Listed below are 12 point defects in crystals that contain tellurium together with their maximum atomic spin moment and gap between filled and empty levels. These values were obtained from PBE0 calculations in VASP. The calculations were performed on structures that had been relaxed beforehand with PBE.

| crystal | crystal structure | defect | max. spin moment of an atom (μB) | gap between filled and empty levels (eV) |
|---|---|---|---|---|
| CdTe | wurtzite | In-doped, cell of 36 atoms | 0.12 | 0.00 |
| Mn2Cd3Te5 | R3m | Bi-doped, cell of 30 atoms | 4.53 | 0.00 |
| HgCdTe2 | R3m | Cd vacancy, cell of 27 atoms | 0.25 | 0.34 |
| AlGaAg2Te4 | I-4 | Co-doped, cell of 32 atoms | 2.26 | 0.55 |
| RbFeTe2 | C2/c | Rb vacancy, cell of 31 atoms | 3.52 | 0.58 |
| ZnCdTe2 | P3m1 | 5.56% As | 0.14 | 0.75 |
| Cd4TeSe2S | Pm | Cd vacancy (site 3 of 4), cell of 31 atoms | 0.00 | 0.79 |
| MgTe | wurtzite | Mg vacancy, cell of 35 atoms | 0.30 | 0.85 |
| BeCdTeSe | P3m1 | Sb-doped, cell of 36 atoms | 0.16 | 0.86 |
| Zn3Cd3TeSe3S2 | P31m | Cd vacancy, cell of 35 atoms | 0.37 | 0.87 |
| Y2MgTe4 | P-6m2 | Y-on-Mg antisite, cell of 28 atoms | 0.21 | 0.92 |
| MnZn2Te3 | Imm2 | I-doped, cell of 36 atoms | 4.47 | 0.94 |

No clear relation between maximum atomic spin moment and gap between filled and empty levels is apparent in this table.